The table that follows gathers 10 crystals that contain niobium together with their elastic constant C11 and shear modulus. The values are not measured but calculated, with SevenNet-0 as implemented in SevenNet.

```
crystal      structure  C11 (GPa)  shear modulus (GPa)
Ta5NbC6            P-6      385.2                 82.0
NbCo4W           F-43m      295.0                 62.0
Nb3Co            Pm-3n      287.4                 49.5
TiNbAl2Ru4      P4/mmm      285.6                 59.3
Ti2Ta2NbIr5     P4/mmm      283.2                 41.6
Nb2GeO6          P-3m1      271.9                 79.7
Nb2Fe3Mo          R-3m      264.9                 58.3
Nb3Ni            Pm-3n      257.6                 40.8
TaNb3CN3          P3m1      251.7                 25.7
BaNbMnP2         I-4m2       92.6                 27.4
```

The highest elastic constant C11 in the table belongs to Ta5NbC6 and the lowest to BaNbMnP2. On the whole, crystals with a higher elastic constant C11 also have a higher shear modulus, although the rule is not without exceptions. A counterexample: Nb3Co (elastic constant C11 287.4 GPa, shear modulus 49.5 GPa) and Nb2GeO6 (elastic constant C11 271.9 GPa, shear modulus 79.7 GPa). The elastic constant C11 of Nb3Co is higher, yet its shear modulus is lower.